Below you will find 15 crystals of space group R-3m. Their volume per atom and density were computed with PBE in VASP 6.6.1. Unlike the other columns, the mean atomic mass is taken from the formula and not from the calculations.

| crystal | volume per atom (Å³) | density (g/cm³) | mean atomic mass (u) |
|---|---|---|---|
| Li2H5 | 5.7 | 0.79 | 2.70 |
| Mg5O | 18.5 | 2.06 | 22.92 |
| YSi6 | 17.1 | 3.58 | 36.77 |
| Si2Br | 25.4 | 2.96 | 45.36 |
| Zn2S3 | 17.3 | 4.36 | 45.39 |
| SiGe | 22.0 | 3.80 | 50.36 |
| CdH | 13.9 | 6.79 | 56.71 |
| ZnSn2N3 | 14.0 | 6.81 | 57.47 |
| Sn3H2 | 18.7 | 6.36 | 71.63 |
| Y2As | 29.1 | 4.82 | 84.24 |
| SnAs2 | 22.7 | 6.55 | 89.52 |
| Ge2Te3O | 23.5 | 6.41 | 90.68 |
| PrInBr4 | 36.6 | 4.35 | 95.89 |
| Ti2W3 | 16.1 | 13.33 | 129.45 |
| Bi2Te5 | 33.9 | 7.39 | 150.85 |

On the whole, a higher density goes with a higher mean atomic mass in this table. Expect some exceptions. Compare CdH with PrInBr4: CdH has a higher density (6.79 g/cm³ versus 4.35 g/cm³), and still its mean atomic mass of 56.71 u is lower than the 95.89 u of PrInBr4.

PrInBr4 is less dense than CdH even though its atoms are heavier. The reason is that they take up more room: 36.6 Å³ per atom against 13.9 Å³. We see the same kind of exception with ZnSn2N3 and Ge2Te3O. With 6.81 g/cm³, ZnSn2N3 has a higher density than Ge2Te3O at 6.41 g/cm³, but ZnSn2N3 has a mean atomic mass of 57.47 u, which is lower than the 90.68 u found for Ge2Te3O. Density is mean atomic mass over volume per atom, so heavier atoms can be outweighed by a larger volume. That is what happens for Ge2Te3O: its volume per atom is 23.5 Å³, against 14.0 Å³ for ZnSn2N3, and this makes it the less dense crystal. Among these crystals, Ti2W3 has the highest density (13.33 g/cm³) and Li2H5 the lowest (0.79 g/cm³).